Using CP2K 2026.2 with PBE+D3(BJ), the maximum shift of a host atom, outward shift of the neighbours, maximum gap near the Fermi level and defect formation energy were calculated for 7 point defects in crystals that contain sulfur, and the results are collected below.

```json
[
  {"crystal": "GeSb2Te2S2", "crystal structure": "–", "defect": "S-on-Te antisite (next to 3 Sb), sheet, cell of 28 atoms", "max. shift of a host atom (Å)": 0.05, "mean outward shift of neighbours (Å)": -0.04, "max. gap near the Fermi level (eV)": 0.218, "defect formation energy (eV)": -0.33},
  {"crystal": "Sn4Se3S5", "crystal structure": "Cm", "defect": "S-on-Se antisite (site 2 of 2), cell of 24 atoms", "max. shift of a host atom (Å)": 0.03, "mean outward shift of neighbours (Å)": -0.01, "max. gap near the Fermi level (eV)": 0.537, "defect formation energy (eV)": -0.24},
  {"crystal": "SbSI", "crystal structure": "Pnma", "defect": "I-on-S antisite, cell of 24 atoms", "max. shift of a host atom (Å)": 0.41, "mean outward shift of neighbours (Å)": 0.23, "max. gap near the Fermi level (eV)": 1.287, "defect formation energy (eV)": 1.06},
  {"crystal": "Sb8Se5S7", "crystal structure": "Pm", "defect": "Se vacancy (site 3 of 5), cell of 39 atoms", "max. shift of a host atom (Å)": 0.53, "mean outward shift of neighbours (Å)": -0.20, "max. gap near the Fermi level (eV)": 0.797, "defect formation energy (eV)": 1.62},
  {"crystal": "SnSeS", "crystal structure": "P3m1", "defect": "S-on-Sn antisite, +0.8% biaxial strain in the (0001) plane, cell of 27 atoms", "max. shift of a host atom (Å)": 0.17, "mean outward shift of neighbours (Å)": -0.06, "max. gap near the Fermi level (eV)": 0.652, "defect formation energy (eV)": 2.07},
  {"crystal": "Bi2SO2", "crystal structure": "P-3m1", "defect": "Bi vacancy, cell of 29 atoms", "max. shift of a host atom (Å)": 0.37, "mean outward shift of neighbours (Å)": 0.29, "max. gap near the Fermi level (eV)": 1.823, "defect formation energy (eV)": 5.14},
  {"crystal": "As4Se3S3", "crystal structure": "–", "defect": "As-on-S antisite (site 2 of 3), sheet, cell of 30 atoms", "max. shift of a host atom (Å)": 0.10, "mean outward shift of neighbours (Å)": -0.07, "max. gap near the Fermi level (eV)": 0.764, "defect formation energy (eV)": 1.36}
]
```

The defect formation energy ranges from -0.33 eV for the S-on-Te antisite in GeSb2Te2S2 to 5.14 eV for the Bi vacancy in Bi2SO2. In general, the maximum gap near the Fermi level is larger where the defect formation energy is higher, although the trend is not strict. The tendency does not hold for the S-on-Sn antisite in SnSeS and the I-on-S antisite in SbSI. Although the S-on-Sn antisite in SnSeS has a higher defect formation energy (2.07 eV, against 1.06 eV for the I-on-S antisite in SbSI), its maximum gap near the Fermi level of 0.652 eV is smaller than the 1.287 eV of the I-on-S antisite in SbSI.

Each defect is taken to be neutral, and the reference for exchanged atoms is the pure elements.